**Computed density and volume per atom of crystals that contain chlorine**

Calculations with PET-OMat-S in UPET supplied the density and volume per atom of the 11 crystals that contain chlorine shown in the table.

| crystal | density (g/cm³) | volume per atom (Å³) |
|---|---|---|
| CsSnCl3 (cubic perovskite) | 3.32 | 35.79 |
| KLaCl4 (R-3m) | 2.86 | 31.00 |
| Na2YAuCl6 (Fm-3m) | 2.99 | 30.21 |
| LaTeCl (P4/nmm) | 5.80 | 28.80 |
| BaSr2Cl6 (P-6) | 3.53 | 27.45 |
| CdHSeCl (P6_3mc) | 3.78 | 25.01 |
| SnClF (P4/nmm) | 4.73 | 20.28 |
| Ta2Au2P3Cl3 (Amm2) | 8.02 | 19.78 |
| Na4ClF3 (Pm-3m) | 2.38 | 16.07 |
| NaH2ClO (Cmcm) | 1.75 | 14.49 |
| TiVCl2F6 (Fm-3m) | 3.51 | 13.40 |

In these crystals, the density and the volume per atom do not appear to be related in any clear way. A crystal's density is the ratio of the mean atomic mass to the volume per atom. For masses in u and volumes in Å³, this ratio multiplied by 1.6605 yields g/cm³.